Using VASP at the PBE+U level, I obtained the volumes per atom of 11 crystals of space group P-3m1, as listed below. I did not calculate the mean atomic mass. It is fixed by the chemical formula alone.

```
crystal       volume per atom (Å³)  mean atomic mass (u)
GdErFe4                       16.2                    91
Ba3Ta2MnO9                    14.4                    65
K2Tb2Mn2O7                    21.2                    48
GaInCu2O4                     12.8                    47
Ba3Sr2Mn5O15                  12.7                    44
CsCrMo2O8                     19.8                    42
ScAlCu2O4                     11.7                    33
BaMnP2O8                      14.2                    32
SrNi2Si2O8                    15.5                    30
K3ScV2O8                      16.1                    28
Na3V3O8                       13.4                    25
```

Among these crystals, the volume per atom of K2Tb2Mn2O7 is largest, at 21.2 Å³, while that of ScAlCu2O4 is smallest, at 11.7 Å³. Sorting the crystals by volume per atom does not bring their mean atomic mass into any recognisable order. For GdErFe4 the volume per atom is 16.2 Å³, for K3ScV2O8 it is 16.1 Å³, nearly the same value. The mean atomic mass, in contrast, is 91 u for GdErFe4 and 28 u for K3ScV2O8.